### Computed values of formation energies for crystals that contain zirconium

The table lists the formation energies of 16 crystals that contain zirconium, calculated with PBE in SIESTA. The column of mean atomic mass follows from the chemical formula and was not calculated.

```
crystal       structure  mean atomic mass (u)  formation energy (eV/atom)
ZrAg2            I4/mmm                 102.3                     −0.0594
ZrHf3Si4           Pmm2                  92.4                     −0.4949
Zr2Hf3C2N3           Cm                  78.4                     −1.6201
ZrAl2Ru3          P-3m1                  74.7                     −0.6904
Ba2Mg3Zr2Co2       P2/m                  72.0                      0.0981
ZrTiGe2            Pmmn                  71.1                     −0.5353
Zr3Hf2NbN6         P3m1                  67.3                     −1.7904
Zr3NiSi4             Pm                  55.6                     −0.6417
Zr5Al2C3           R-3m                  54.6                     −0.7845
BaZr2SnO6          Pmm2                  53.4                     −3.0316
ZrNb2N3            C2/m                  53.2                     −1.4519
ZrNbC2             R-3m                  52.0                     −0.8357
ZrHf2SiO8         P-4m2                  50.4                     −2.9794
Zr2HfVO8           Pmm2                  45.0                     −3.0946
BaZrAl2O6         I-42m                  37.9                     −2.9685
ZrTiO4             P2/c                  33.8                     −3.2778
```

In most cases, where the formation energy is higher, the mean atomic mass is higher too. Zr3NiSi4 and Zr2Hf3C2N3 depart from this pattern. The formation energy is higher for Zr3NiSi4 (−0.6417 eV/atom) than for Zr2Hf3C2N3 (−1.6201 eV/atom), yet the mean atomic mass of Zr3NiSi4, at 55.6 u, is lower than the 78.4 u found for Zr2Hf3C2N3. A mean formation energy of −3.0704 eV/atom is found for the 5 crystals that contain oxygen, compared with −0.8006 eV/atom for the rest.